## Log entry, crystals of three elements: density of states near the Fermi level and maximum atomic spin moment

Below are calculated density of states near the Fermi level and maximum atomic spin moment for 7 crystals of three elements. The method throughout is mBEEF, and the code is VASP 6.6.1.

```
crystal,structure,DOS within 0.2 eV of the Fermi level (states/eV per atom),max. spin moment of an atom (μB)
CrCoGe,P6_3/mmc,0.51,2.915
VIrO4,Cmmm,0.48,1.152
CrCo2Ge,Heusler,0.44,2.320
CrNiGe,P6_3/mmc,0.42,3.302
MnNi4Ge3,Im-3m,0.39,3.865
MnCo2Ge,Heusler,0.32,3.258
TiCo2Ge,Heusler,0.20,1.163
```

Of all the entries, CrCoGe has the highest density of states near the Fermi level, at 0.51 states/eV per atom, and TiCo2Ge has the lowest, at 0.20 states/eV per atom. Plotting the density of states near the Fermi level against the maximum atomic spin moment for this set gives no clear pattern. If we take only the 3 crystals that contain chromium, the density of states near the Fermi level averages 0.46 states/eV per atom. Over the remaining crystals it averages 0.35 states/eV per atom. For VIrO4 the maximum atomic spin moment is 1.152 μB and the density of states near the Fermi level is 0.48 states/eV per atom. For TiCo2Ge the maximum atomic spin moment is almost the same, 1.163 μB, but the density of states near the Fermi level is 0.20 states/eV per atom.